**Crystals that contain tin: computed elastic constant C12, Poisson's ratio, shear modulus and maximum zone-centre phonon frequency without LO shift**

We calculate the elastic constant C12, Poisson's ratio, shear modulus and maximum zone-centre phonon frequency without LO shift of 10 crystals that contain tin with PBE, using SIESTA, and collect the results in the table below.

```
crystal,structure,C12 (GPa),Poisson's ratio,shear modulus (GPa),"max. phonon at Γ, no LO shift (cm⁻¹)"
K4SnTe4,P-43m,7,0.3159,5,175.9
Na2Sn2O3,R-3m,26,0.2567,20,679.9
Sc3SnC,Pm-3m,41,0.1800,82,492.6
MgCuSn,half-Heusler,44,0.2653,38,243.5
HfSi2SnO8,I-4m2,49,0.2984,91,970.1
LiMgPdSn,F-43m,63,0.2837,38,359.9
LiMgAuSn,F-43m,65,0.3797,18,334.6
BaSnO3,cubic perovskite,67,0.2111,92,574.8
SnPbBi2O6,R-3,70,0.2856,33,549.2
SrTi2SnO6,Fm-3m,113,0.2594,101,795.8
```

In most cases a higher maximum zone-centre phonon frequency without LO shift comes with a higher shear modulus. Na2Sn2O3 departs from this tendency. Its maximum zone-centre phonon frequency without LO shift is higher than that of Sc3SnC (679.9 cm⁻¹ against 492.6 cm⁻¹), but its shear modulus is lower (20 GPa against 82 GPa).

The protocol does not test whether every crystal here can be made. Some are known only from calculations.